This table holds calculated volume per atom and formation energy for 16 crystals of space group R-3m that contain fluorine. I ran the calculations in SevenNet 0.13.0 at the SevenNet-l3i5 level. I did not calculate the mean atomic mass. It follows directly from the formula of each crystal.

| crystal | mean atomic mass (u) | volume per atom (Å³) | formation energy (eV/atom) |
|---|---|---|---|
| Ba2NF | 77 | 23.9 | -1.774 |
| Ba2CuO2F | 65 | 22.7 | -2.391 |
| CsBiF4 | 70 | 20.4 | -2.614 |
| LuSeF | 91 | 20.2 | -2.845 |
| BaSnF4 | 55 | 18.7 | -3.072 |
| SnPbF4 | 67 | 17.3 | -2.346 |
| KYF4 | 34 | 16.6 | -3.747 |
| CaPbF4 | 54 | 16.0 | -3.187 |
| CaSnF4 | 39 | 15.5 | -3.096 |
| LaY2H6F3 | 32 | 15.0 | -1.693 |
| YOF | 41 | 13.6 | -3.872 |
| NaHF2 | 15 | 12.4 | -2.285 |
| ScCuF4 | 31 | 12.1 | -2.845 |
| GaCuF4 | 35 | 11.3 | -1.892 |
| Li3AgH4F8 | 18 | 10.4 | -2.061 |
| LiHF2 | 11 | 8.9 | -2.337 |

The volume per atom of Ba2NF, 23.9 Å³, is the largest in the table, and that of LiHF2, 8.9 Å³, is the smallest. In most pairs of crystals, the one with the larger volume per atom also has the higher mean atomic mass. I note KYF4 and YOF as one departure from the rule. The volume per atom of KYF4 (16.6 Å³) is larger than that of YOF (13.6 Å³), and still its mean atomic mass, 34 u, is lower than 41 u.